# Crystals that contain gallium: density and mean nearest-neighbour distance

Calculations with PET-OMat-S in UPET give the density and mean nearest-neighbour distance of 7 crystals that contain gallium, collected in the table below. The column for mean atomic mass is the exception here: it is read off the formula, not computed.

```json
[
  {"crystal": "AlGa2AsP2", "structure": "P3m1", "density (g/cm³)": 3.856, "mean nearest-neighbour distance (Å)": 2.397, "mean atomic mass (u)": 50.55},
  {"crystal": "AlGa2SbAs2", "structure": "Cm", "density (g/cm³)": 4.719, "mean nearest-neighbour distance (Å)": 2.518, "mean atomic mass (u)": 73.01},
  {"crystal": "ScAlGaN3", "structure": "Imm2", "density (g/cm³)": 5.090, "mean nearest-neighbour distance (Å)": 2.084, "mean atomic mass (u)": 30.61},
  {"crystal": "LiGa2CuTe4", "structure": "I-42m", "density (g/cm³)": 5.132, "mean nearest-neighbour distance (Å)": 2.628, "mean atomic mass (u)": 90.04},
  {"crystal": "Ga3Sb2N", "structure": "I-4m2", "density (g/cm³)": 5.678, "mean nearest-neighbour distance (Å)": 2.389, "mean atomic mass (u)": 77.78},
  {"crystal": "Ga2In2BiAs3", "structure": "P3m1", "density (g/cm³)": 5.742, "mean nearest-neighbour distance (Å)": 2.624, "mean atomic mass (u)": 100.35},
  {"crystal": "GaRu2Bi", "structure": "P2_1", "density (g/cm³)": 11.687, "mean nearest-neighbour distance (Å)": 2.601, "mean atomic mass (u)": 120.21}
]
```

Looking at mean nearest-neighbour distance alone, LiGa2CuTe4 leads with 2.628 Å, and ScAlGaN3 trails with 2.084 Å. Where the mean atomic mass is higher, the mean nearest-neighbour distance is mostly larger too. Not every pair fits. With a mean atomic mass of 120.21 u, GaRu2Bi is ahead of LiGa2CuTe4 at 90.04 u, but its mean nearest-neighbour distance of 2.601 Å is smaller than the 2.628 Å of LiGa2CuTe4.